Results for point defects in crystals that contain gallium: maximum atomic spin moment and distance to the site's neighbours

Using the unnamed code with PBE, I calculated the maximum atomic spin moment and distance to the site's neighbours of 8 point defects in crystals that contain gallium, and these are the values.

```
crystal      crystal structure                             defect  max. spin moment of an atom (μB)  mean distance to neighbours (Å)
Al2Ga3InN6                  Cm                           16.7% Mn                             3.090                            2.002
Mn2GaTlCo4                R-3m         Fe-doped, cell of 32 atoms                             2.832                            2.718
Ga2TeS2                 I4_1md                           12.5% As                             0.352                            2.460
Al2Ga3In3N8                 Cm         Hg-doped, cell of 32 atoms                             0.192                            2.269
GaMo4S8                  F-43m         Mn-doped, cell of 26 atoms                             0.162                            2.517
Al2GaN3                     Cm         Hg-doped, cell of 36 atoms                             0.150                            2.222
Al2GaInO6                   Cm         Zn-doped, cell of 30 atoms                             0.126                            2.187
Al3Ga2InTe6                  –  Cd-doped, sheet, cell of 36 atoms                             0.105                            2.787
```

Al2Ga3InN6 with 16.7% Mn has the largest maximum atomic spin moment in the table (3.090 μB), and Cd-doped Al3Ga2InTe6 has the smallest maximum atomic spin moment (0.105 μB). Knowing the distance to the site's neighbours of a crystal here says little about its maximum atomic spin moment.